# Calculated volume per atom, band gap and formation energy for crystals of 5 elements

We calculated volume per atom, band gap and formation energy for 15 crystals of 5 elements with PBE, running SIESTA. The values follow.

```
crystal	volume per atom (Å³)	band gap (eV)	formation energy (eV/atom)
CaLiSiHO4 (P2_1)	11.1	4.87	-2.554
Y4Hf2TiSnO14 (C2/m)	13.0	2.99	-3.276
Sr4ZrHf2SnO12 (P2/m)	14.1	3.57	-3.157
Ti4Ni2PdPtSi4 (Pm)	14.2	0.00	-0.894
Al5Ni2CuPtIr (Cm)	14.5	0.00	-0.621
ZrHfCo4SiGe3 (Amm2)	14.5	0.00	-0.477
ZrHfSnPb3O9 (Cm)	14.8	2.82	-2.141
ZrHfTi4V2Si8 (Cmmm)	15.1	0.00	-0.441
Zr4Ti2NbMoSi8 (Cm)	16.4	0.00	-0.735
Bi3SbPClO4 (Cm)	19.5	0.87	-0.894
Al2Ga6Sb2AsP5 (Pm)	23.8	0.00	-0.331
Zn4Cd4TeSeS6 (Fmm2)	24.9	0.89	-0.661
Mg7ZnTeSeS6 (Cm)	24.9	1.59	-1.247
Al5In3Bi2Sb4P2 (Cm)	30.8	0.00	-0.115
Cs2AlInBr2Cl4 (I4/mmm)	32.9	2.41	-1.825
```

Broadly, band gap falls as formation energy rises. An exception is Zn4Cd4TeSeS6. Its formation energy, −0.661 eV/atom, is higher than that of Ti4Ni2PdPtSi4, −0.894 eV/atom, but its band gap, 0.89 eV, is larger than the 0.00 eV of Ti4Ni2PdPtSi4. Split by whether they contain tin, the crystals give mean formation energies of −2.858 eV/atom for the 3 that do and −0.900 eV/atom for the others.